### Calculated bulk modulus and longitudinal speed of sound of crystals of space group Amm2

For 15 crystals of space group Amm2, the bulk modulus and longitudinal speed of sound were calculated with rigid-ion Morse using LAMMPS 22 Jul 2025, and the results are given in the table.

```
crystal     bulk modulus (GPa)  longitudinal speed of sound (km/s)
BaSrZn2O4                90.88                               4.910
BaSiO3                   91.90                               5.464
Ba3SrSn2O8              101.76                               5.130
Li8TiGeO8               107.39                               7.572
Ba3SrZr2O8              112.20                               5.693
Li8SiGeO8               114.75                               7.891
ZnSiO3                  115.97                               7.155
BaCaSn2O6               140.53                               6.375
MgZnSn4O10              147.88                               6.454
BaCaZr2O6               150.17                               7.201
Sr2ZrSnO6               168.23                               7.215
MgTiGeO5                170.71                               8.178
MgGeSnO5                172.21                               7.260
MgZnGe4O10              186.24                               7.618
ZrTiAl4O10              201.07                               8.830
```

A broad positive relation between bulk modulus and longitudinal speed of sound is seen: the crystals with a higher bulk modulus mostly show a higher longitudinal speed of sound. The tendency does not hold for MgZnSn4O10 and Li8TiGeO8. With a bulk modulus of 147.88 GPa, MgZnSn4O10 exceeds Li8TiGeO8 (107.39 GPa), but its longitudinal speed of sound, 6.454 km/s, is lower than that of Li8TiGeO8, 7.572 km/s. The bulk modulus is highest for ZrTiAl4O10 (201.07 GPa) and lowest for BaSrZn2O4 (90.88 GPa).